Crystals that contain beryllium, calculated minimum optical phonon frequency, Young's modulus and formation energy

Values of minimum optical phonon frequency, Young's modulus and formation energy for 11 crystals that contain beryllium follow. They were calculated with PBE in the unnamed plane-wave code.

```
crystal            min. optical phonon at Γ (cm⁻¹)  Young's modulus (GPa)  formation energy (eV/atom)
BaBe3O4 (P-62c)                                 86                  191.6                       -2.71
MgBe3O4 (I-42m)                                338                  251.2                       -2.61
CaBe3O4 (I-42m)                                241                  150.3                       -2.50
ZnBe3O4 (Amm2)                                 110                  208.0                       -2.29
Be3PbO4 (P-62c)                                 24                  170.9                       -2.23
Be3CoO4 (I-42m)                                241                  255.3                       -2.11
Be3HgSeS3 (P3m1)                                39                  104.5                       -0.66
BeCd2Se2S (I-4m2)                               47                   60.2                       -0.63
ZnBe3Te2S2 (R3m)                                57                  101.8                       -0.58
ZnBeTeSe (P3m1)                                 60                   81.7                       -0.55
Be3HgTe2S2 (R3m)                                32                   79.8                       -0.39
```

Be3HgTe2S2 has the highest formation energy (-0.39 eV/atom), BaBe3O4 the lowest formation energy (-2.71 eV/atom). Crystals with a higher formation energy mostly have a lower Young's modulus. The trend does not hold for Be3CoO4 and BaBe3O4. Be3CoO4 has the higher formation energy, -2.11 eV/atom against -2.71 eV/atom, but its Young's modulus is higher, 255.3 GPa against 191.6 GPa. Mean formation energy: -2.41 eV/atom for the 6 crystals that contain oxygen, -0.56 eV/atom for the rest. Some of these crystals exist only on paper, and calculations of this kind do not show which can be made.